Crystals with the wurtzite structure compared by density, band gap and lattice parameter a

The table lists density, band gap and lattice parameter a for 10 crystals with the wurtzite structure, calculated with MS2 in GPAW 26.7.0. The mean atomic mass is fixed by the chemical formula rather than computed.

| crystal | density (g/cm³) | band gap (eV) | mean atomic mass (u) | a (Å) |
|---|---|---|---|---|
| SiC | 3.21 | 2.6 | 20.0 | 3.0794 |
| MgSe | 3.27 | 3.4 | 51.6 | 4.2190 |
| BAs | 5.24 | 1.5 | 42.9 | 3.3606 |
| CuBr | 5.26 | 0.7 | 71.7 | 3.9852 |
| ZnSe | 5.31 | 1.7 | 72.2 | 3.9895 |
| CdSe | 5.57 | 1.0 | 95.7 | 4.3221 |
| ZnO | 5.68 | 0.7 | 40.7 | 3.2427 |
| GaN | 5.88 | 1.8 | 41.9 | 3.2276 |
| CuI | 5.90 | 1.5 | 95.2 | 4.2190 |
| HgSe | 7.92 | 0.0 | 139.8 | 4.3585 |

In most pairs, the crystal with the higher mean atomic mass also has the larger lattice parameter a. ZnSe and MgSe go against this. The mean atomic mass is 72.2 u for ZnSe and 51.6 u for MgSe, while the lattice parameter a is 3.9895 Å for ZnSe and 4.2190 Å for MgSe, so ZnSe has the smaller lattice parameter a despite its higher mean atomic mass.